### Band gap, effective electron mass and effective hole mass of crystals that contain oxygen

PBE+D3 calculations in CP2K 2026.2 give the band gap, effective electron mass and effective hole mass of the 16 crystals that contain oxygen listed here. The structures were relaxed beforehand with PBEsol.

```
crystal            band gap (eV)  electron mass (mₑ)  hole mass (mₑ)
MgZn3CdO5 (Cm)             0.697                0.15           0.447
SnTeO4 (Cmmm)              0.640                0.42           0.644
La4Al3GaO12 (R-3)          4.204                0.79           1.673
GaInO3 (R3c)               1.738                0.18           1.527
Si2As2O (Cmc2_1)           1.093                0.38           0.624
AlGaIn2O6 (P-6m2)          1.851                0.24           1.841
SiGe3O8 (R-3)              1.476                0.20           0.805
MgZn2Cd2O5 (Cm)            0.478                0.12           0.352
AlInCdO4 (R3m)             1.069                0.23           2.574
SnSiO4 (Pnc2)              2.294                0.26           1.904
MgCdO2 (P-4m2)             1.001                0.21           0.593
MgZn4O5 (Cm)               1.082                0.19           0.568
SiTeO4 (Cmmm)              0.335                0.98           0.506
SnSiO4 (C222_1)            3.084                0.55           3.349
SnO2 (rutile)              0.913                0.17           1.503
LaAlO3 (Imma)              3.720                0.52           1.580
```

The band gap is largest for La4Al3GaO12 and smallest for SiTeO4, at 4.204 eV and 0.335 eV. A larger band gap tends to go with a larger effective hole mass.

Exceptions exist. For GaInO3, the band gap is 1.738 eV and the effective hole mass 1.527 mₑ, for AlInCdO4 they are 1.069 eV and 2.574 mₑ, so the band gap of GaInO3 is larger while its effective hole mass is smaller. The band gap hardly differs between AlInCdO4 (1.069 eV) and MgZn4O5 (1.082 eV), while the effective hole mass does (2.574 mₑ against 0.568 mₑ). For the 4 crystals that contain aluminium, the mean band gap is 2.711 eV. For the rest it is 1.236 eV.